## Calculated maximum atomic spin moment and maximum gap near the Fermi level of point defects in crystals that contain silicon

For 9 point defects in crystals that contain silicon, we calculated the maximum atomic spin moment and maximum gap near the Fermi level with HSE06, using the unnamed code, and the results are collected in the table below.

| crystal | crystal structure | defect | max. spin moment of an atom (μB) | max. gap near the Fermi level (eV) |
|---|---|---|---|---|
| SiGe4SnN8 | I-4 | N vacancy (next to 2 Ge and 1 Si), cell of 27 atoms | 0.115 | 1.188 |
| CaSiO3 | cubic perovskite | H-doped, cell of 40 atoms | 0.119 | 4.030 |
| SiO2 | C2/c | 4.17% Br | 0.133 | 3.022 |
| ScSiSe3 | – | Tl-doped, sheet, cell of 40 atoms | 0.166 | 1.036 |
| ZrSiO4 | I4_1/amd | Sb-doped, cell of 48 atoms | 0.282 | 2.657 |
| Si2N2O | Cmc2_1 | far pair of Nb dopants, cell of 40 atoms | 0.486 | 2.299 |
| Si3N4 | P31c | far pair of Re dopants, cell of 28 atoms | 0.501 | 1.473 |
| HfSiO4 | I4_1/amd | Rh-doped, cell of 48 atoms | 0.616 | 2.482 |
| Mg2SiO4 | P-3m1 | 12.5% In | 0.844 | 3.797 |

The maximum gap near the Fermi level ranges from 1.036 eV for Tl-doped ScSiSe3 up to 4.030 eV for H-doped CaSiO3. The maximum atomic spin moment does not follow the maximum gap near the Fermi level in any evident way across this set. Of the entries, 6 crystals contain oxygen, and their mean maximum gap near the Fermi level is 3.048 eV, whereas the remaining crystals average 1.232 eV.